# Table of density and mean nearest-neighbour distance for crystals of space group P4/mmm that contain oxygen

The table lists the density and mean nearest-neighbour distance of 14 crystals of space group P4/mmm that contain oxygen, calculated with MACE-MPA-0+D3(BJ) in MACE. Mean atomic masses are given by the formula of each crystal and are not calculated results.

| crystal | density (g/cm³) | mean atomic mass (u) | mean nearest-neighbour distance (Å) |
|---|---|---|---|
| HfAl2SnO6 | 7.3 | 44.72 | 1.98 |
| NaAgO | 5.3 | 48.95 | 2.18 |
| HfAl2PbO6 | 8.6 | 53.56 | 1.99 |
| Ba2TaAlO6 | 7.3 | 57.86 | 2.15 |
| Mg3ZnO4 | 4.4 | 25.29 | 2.11 |
| KLaHfSnO6 | 6.9 | 57.12 | 2.20 |
| TaNbTl2O6 | 9.5 | 77.86 | 2.20 |
| BaTi2SnO6 | 5.9 | 44.78 | 2.15 |
| NaZr2BiO6 | 6.0 | 51.04 | 2.23 |
| Ba2Ti3PbO9 | 6.7 | 51.30 | 2.15 |
| KScHf2O6 | 6.7 | 53.70 | 2.17 |
| RbHf2GaO6 | 6.9 | 60.82 | 2.08 |
| LiZr2BiO6 | 5.8 | 49.44 | 2.23 |
| Ba3Hf2SnO9 | 7.9 | 68.78 | 2.26 |

In most cases, where the density is higher, the mean atomic mass is higher too. The tendency does not hold for HfAl2SnO6 and NaZr2BiO6. Although HfAl2SnO6 has a higher density (7.3 g/cm³, compared with 6.0 g/cm³), its mean atomic mass is lower: 44.72 u against 51.04 u. Since density is mean atomic mass over volume per atom, NaZr2BiO6 can fall below HfAl2SnO6 in density despite its heavier atoms. Its atoms occupy more room, at 14.2 Å³ compared with 10.2 Å³. The tendency also fails for HfAl2PbO6 and RbHf2GaO6. Of the two, HfAl2PbO6 has the higher density, at 8.6 g/cm³ against 6.9 g/cm³, while its mean atomic mass (53.56 u) is lower than that of RbHf2GaO6 (60.82 u). That RbHf2GaO6 is less dense than HfAl2PbO6 although its atoms are heavier is explained by the space they occupy. Each atom of RbHf2GaO6 takes 14.6 Å³, each atom of HfAl2PbO6 only 10.3 Å³. No crystal here exceeds TaNbTl2O6 in density, and none falls below Mg3ZnO4.